## Maximum shift of a host atom and defect formation energy for a set of point defects in crystals that contain chromium

The table lists the maximum shift of a host atom and defect formation energy of 12 point defects in crystals that contain chromium. All values were calculated with MACE-MPA-0 in MACE 0.3.16.

\begin{tabular}{lrrrr}
\hline
crystal & crystal structure & defect & max. shift of a host atom (Å) & defect formation energy (eV) \\
\hline
Cr3Si & Pm-3n & Si vacancy, cell of 31 atoms & 0.0 & 4.05 \\
MgMnCr4Se8 & F-43m & Se vacancy (next to 3 Cr and 1 Mn), cell of 27 atoms & 0.3 & 2.77 \\
NbCr2 & cubic Laves & Cr vacancy, cell of 23 atoms & 0.0 & 2.72 \\
Cr3Fe3Ge2 & P-6m2 & Ge vacancy (site 1 of 2), cell of 23 atoms & 0.1 & 2.47 \\
Cr2CdSe4 & spinel & Cd vacancy, cell of 27 atoms & 0.1 & 1.36 \\
Cr2GeC & P6\_3/mmc & Ge vacancy, cell of 31 atoms & 0.0 & 1.27 \\
CrMo3N4 & P-6m2 & Mo vacancy (site 2 of 2), cell of 31 atoms & 0.2 & 1.04 \\
CrWMo2N4 & P3m1 & Mo vacancy (site 2 of 2), cell of 31 atoms & 0.2 & 0.99 \\
NbCrW2P2 & P4mm & Cr-on-Nb antisite, cell of 24 atoms & 0.1 & 0.89 \\
CrAl & P4/nmm & H interstitial, cell of 33 atoms & 0.1 & 0.24 \\
CrFeB4 & P-6m2 & Cr-on-Fe antisite, cell of 24 atoms & 0.0 & -0.32 \\
Cr2W2CN & P4mm & Cr-on-W antisite (next to 1 C and 4 N), cell of 24 atoms & 0.1 & -0.61 \\
\hline
\end{tabular}

The defect formation energy is highest for the Si vacancy in Cr3Si, at 4.05 eV, and lowest for the Cr-on-W antisite in Cr2W2CN, at -0.61 eV. Between the maximum shift of a host atom and the defect formation energy, this table shows no clear connection. The mean defect formation energy is 0.42 eV for the 3 crystals that contain tungsten and 1.73 eV for all others.